## Calculated values of mean nearest-neighbour distance, Fermi velocity and formation energy for crystals of space group F-43m that contain tin

The table lists the mean nearest-neighbour distance, Fermi velocity and formation energy of 9 crystals of space group F-43m that contain tin, calculated with r2SCAN in VASP 6.6.1.

```
crystal   mean nearest-neighbour distance (Å)  mean Fermi velocity (×10⁵ m/s)  formation energy (eV/atom)
Ni2AgSn                                 2.670                           6.120                       0.154
Ni2CuSn                                 2.569                           6.447                      -0.020
Mg2AuSn                                 2.990                          10.033                      -0.090
Na2InSn                                 3.236                           6.440                      -0.178
Sc2AuSn                                 3.015                           1.470                      -0.190
LiInAuSn                                2.981                           9.175                      -0.196
LiZnAuSn                                2.829                          11.345                      -0.235
Li2AgSn                                 2.833                          10.372                      -0.377
Li2AuSn                                 2.805                          10.881                      -0.558
```

Where the Fermi velocity was higher, the formation energy was usually lower. Ni2CuSn and Sc2AuSn went against this tendency. Ni2CuSn had the higher Fermi velocity (6.447 ×10⁵ m/s against 1.470 ×10⁵ m/s), yet its formation energy (-0.020 eV/atom) was higher than that of Sc2AuSn (-0.190 eV/atom). Across the table, the Fermi velocity ranged from 1.470 ×10⁵ m/s for Sc2AuSn to 11.345 ×10⁵ m/s for LiZnAuSn. Averaged over the 4 crystals that contain lithium, the Fermi velocity was 10.443 ×10⁵ m/s, against 6.102 ×10⁵ m/s for the rest.